### The formation energy, mean nearest-neighbour distance and density of crystals that contain zirconium

For 18 crystals that contain zirconium, the formation energy, mean nearest-neighbour distance and density were calculated with MACE-MPA-0, using MACE 0.3.16. The results are collected in the table that follows. The mean atomic mass is included for reference. It depends only on the formula and not on any calculation.

| crystal | structure | formation energy (eV/atom) | mean nearest-neighbour distance (Å) | mean atomic mass (u) | density (g/cm³) |
|---|---|---|---|---|---|
| ZrTa2C3 | P-3m1 | -0.77 | 2.253 | 82 | 11.6 |
| ZrTiCu2 | P4mm | -0.08 | 2.695 | 67 | 6.9 |
| ZrCuSi2 | P4/nmm | -0.55 | 2.542 | 53 | 5.6 |
| ZrTe | rock salt | -0.52 | 2.950 | 109 | 7.1 |
| Zr2HfGeO8 | Pmmm | -3.05 | 2.035 | 47 | 6.3 |
| NaYZr2O6 | Amm2 | -3.19 | 2.101 | 39 | 4.5 |
| ZrB12 | Fm-3m | -0.24 | 1.769 | 17 | 3.6 |
| Zr2SiSnO8 | P-1 | -2.78 | 1.927 | 38 | 5.4 |
| Zr3Ti2O10 | I4/mmm | -3.20 | 2.166 | 35 | 5.5 |
| ZrVCN | P4/mmm | -1.00 | 2.203 | 42 | 6.4 |
| ZrHfSi2Ge2 | C2 | -0.48 | 2.699 | 79 | 7.7 |
| Zr2HfMoN4 | Cm | -1.15 | 2.247 | 64 | 9.0 |
| SrZrN2 | R-3m | -1.34 | 2.378 | 52 | 5.8 |
| Zr4Al2CO | P312 | -1.06 | 2.453 | 56 | 5.5 |
| Ba2ZrHfO6 | P4/mmm | -3.45 | 2.281 | 64 | 7.0 |
| ZrHfNb2O8 | Cm | -3.06 | 2.065 | 49 | 5.8 |
| ZrCoNi5Si6 | Cmm2 | -0.58 | 2.381 | 47 | 6.4 |
| ZrHf2Pb3O9 | Cm | -2.69 | 2.131 | 81 | 9.0 |

As a rule, though not without exceptions, the mean atomic mass rises with the density. The trend fails for ZrVCN against Zr4Al2CO: ZrVCN leads in density (6.4 g/cm³ against 5.5 g/cm³), but its mean atomic mass is lower (42 u against 56 u). The atoms of Zr4Al2CO are heavier than those of ZrVCN, yet Zr4Al2CO is the less dense crystal. The reason is its larger volume per atom, 16.8 Å³ compared with 10.8 Å³. The highest density in the table belongs to ZrTa2C3 (11.6 g/cm³), the lowest to ZrB12 (3.6 g/cm³).